Calculated Young's modulus, elastic constant C11 and mean nearest-neighbour distance of crystals with the antifluorite structure

We calculated the Young's modulus, elastic constant C11 and mean nearest-neighbour distance of 8 crystals with the antifluorite structure. The method was r2SCAN. The calculations ran in GPAW 26.7.0.

```
crystal  Young's modulus (GPa)  C11 (GPa)  mean nearest-neighbour distance (Å)
Rh2P                     225.7        489                                2.396
Rh2As                    191.2        366                                2.476
Rh2Sb                    146.6        256                                2.604
Rh2Bi                    100.2        192                                2.677
Be2Ge                    154.2        152                                2.327
Zn2Ge                     58.6         93                                2.580
Ca2Si                     66.8         89                                3.104
Ba2Si                     30.3         51                                3.474
```

As a rule, a higher Young's modulus goes with a higher elastic constant C11 in this table. An exception is Be2Ge. Its Young's modulus of 154.2 GPa is higher than the 146.6 GPa of Rh2Sb. Its elastic constant C11 of 152 GPa is lower than the 256 GPa of Rh2Sb. The mean elastic constant C11 is 326 GPa for the 4 crystals that contain rhodium. It is 96 GPa for the others. Rh2P has the highest elastic constant C11, with 489 GPa. Ba2Si has the lowest, with 51 GPa. The series Rh2P 489 GPa, Rh2As 366 GPa, Rh2Sb 256 GPa, Rh2Bi 192 GPa replaces one element by the next one down the group. Each step lowers the elastic constant C11.